For 13 crystals that contain aluminium I ran SCAN calculations in GPAW 26.7.0. The table gives the resulting Fermi velocity and density of states near the Fermi level. The geometries come from an earlier PBE relaxation. The mean atomic mass is not computed. I derived it from the formula.

| crystal | structure | mean Fermi velocity (×10⁵ m/s) | mean atomic mass (u) | DOS within 0.2 eV of the Fermi level (states/eV per atom) |
|---|---|---|---|---|
| GaAlAs2 | P4/mmm | 6.672 | 62 | 0.5 |
| Al2In | CdI2 type | 14.213 | 56 | 0.4 |
| AlGaNi2 | P4/mmm | 6.930 | 54 | 0.4 |
| AlCoNi | P3m1 | 3.099 | 48 | 0.8 |
| Cr2Al | I4/mmm | 3.079 | 44 | 0.8 |
| AlCo | CsCl type | 3.017 | 43 | 0.4 |
| Al2Ga | CdI2 type | 14.976 | 41 | 0.4 |
| VAl | P4/mmm | 3.966 | 39 | 0.6 |
| TiAl | CsCl type | 3.174 | 37 | 0.9 |
| TiAl | R-3m | 2.927 | 37 | 1.1 |
| Al3Cu | P4/mmm | 11.322 | 36 | 0.3 |
| NbAlC2 | R-3m | 7.322 | 36 | 0.2 |
| Al3Co | P4/mmm | 6.449 | 35 | 0.4 |

The Fermi velocity and the density of states near the Fermi level tend to move in opposite directions here. Compare VAl and AlCo. The Fermi velocity of VAl is higher (3.966 ×10⁵ m/s against 3.017 ×10⁵ m/s), but its density of states near the Fermi level, 0.6 states/eV per atom, is higher than that of AlCo, 0.4 states/eV per atom. A further case is Al2Ga and NbAlC2. Al2Ga has a higher Fermi velocity than NbAlC2 (14.976 ×10⁵ m/s vs. 7.322 ×10⁵ m/s), while its density of states near the Fermi level is higher (0.4 states/eV per atom vs. 0.2 states/eV per atom). The density of states near the Fermi level ranges from 0.2 states/eV per atom for NbAlC2 to 1.1 states/eV per atom for TiAl (R-3m).